Band gap, electron affinity and ionisation energy of films that contain tellurium

This table contains calculated values of the band gap, electron affinity and ionisation energy for 11 films that contain tellurium. The calculations were made with PBEsol in GPAW with local orbitals. Prior to these calculations, the structures had been relaxed with r2SCAN.

```json
[
  {"crystal": "Ge2BiSbTe5(010)", "crystal structure": "Cm", "film": "9.1 Å", "band gap (eV)": 0.16, "electron affinity (eV)": 4.353, "ionisation energy (eV)": 4.5},
  {"crystal": "PbTe(010)", "crystal structure": "NiAs type", "film": "15.5 Å", "band gap (eV)": 0.40, "electron affinity (eV)": 4.191, "ionisation energy (eV)": 4.6},
  {"crystal": "Ge6TeSe5(010)", "crystal structure": "Cm", "film": "17.8 Å", "band gap (eV)": 0.63, "electron affinity (eV)": 4.150, "ionisation energy (eV)": 4.8},
  {"crystal": "ZnHgTeSe(11-20)", "crystal structure": "P3m1", "film": "6.5 Å", "band gap (eV)": 1.39, "electron affinity (eV)": 4.140, "ionisation energy (eV)": 5.5},
  {"crystal": "HgCdTe2(11-20)", "crystal structure": "P3m1", "film": "9.2 Å", "band gap (eV)": 1.18, "electron affinity (eV)": 4.027, "ionisation energy (eV)": 5.2},
  {"crystal": "GeSn2Te2Se(11-20)", "crystal structure": "P3m1", "film": "4.3 Å", "band gap (eV)": 0.93, "electron affinity (eV)": 3.713, "ionisation energy (eV)": 4.6},
  {"crystal": "Zn5Te4Se(010)", "crystal structure": "Cm", "film": "6.4 Å", "band gap (eV)": 1.71, "electron affinity (eV)": 3.618, "ionisation energy (eV)": 5.3},
  {"crystal": "ZnCd2Te2Se(010)", "crystal structure": "Imm2", "film": "4.4 Å", "band gap (eV)": 1.65, "electron affinity (eV)": 3.589, "ionisation energy (eV)": 5.2},
  {"crystal": "SnPbTe2(110)", "crystal structure": "P4/mmm", "film": "12.7 Å", "band gap (eV)": 0.75, "electron affinity (eV)": 3.530, "ionisation energy (eV)": 4.3},
  {"crystal": "YTeCl(11-20)", "crystal structure": "P6_3mc", "film": "6.4 Å", "band gap (eV)": 1.47, "electron affinity (eV)": 3.407, "ionisation energy (eV)": 4.9},
  {"crystal": "RbInTe2(101)", "crystal structure": "I4/mcm", "film": "5.6 Å", "band gap (eV)": 1.91, "electron affinity (eV)": 2.507, "ionisation energy (eV)": 4.4}
]
```

The electron affinity mostly decreases as the band gap increases. ZnHgTeSe(11-20) does not follow this tendency. Compared with SnPbTe2(110), it has the larger band gap (1.39 eV against 0.75 eV), but the larger electron affinity (4.140 eV against 3.530 eV). A further exception is found for Zn5Te4Se(010) and YTeCl(11-20): the band gap of Zn5Te4Se(010) is larger (1.71 eV against 1.47 eV), yet its electron affinity is larger than that of YTeCl(11-20) (3.618 eV against 3.407 eV). Averaged over the 3 crystals that contain germanium, the band gap is 0.57 eV. Over the other crystals it is 1.31 eV. The largest band gap in the table is found for RbInTe2(101) (1.91 eV), the smallest for Ge2BiSbTe5(010) (0.16 eV).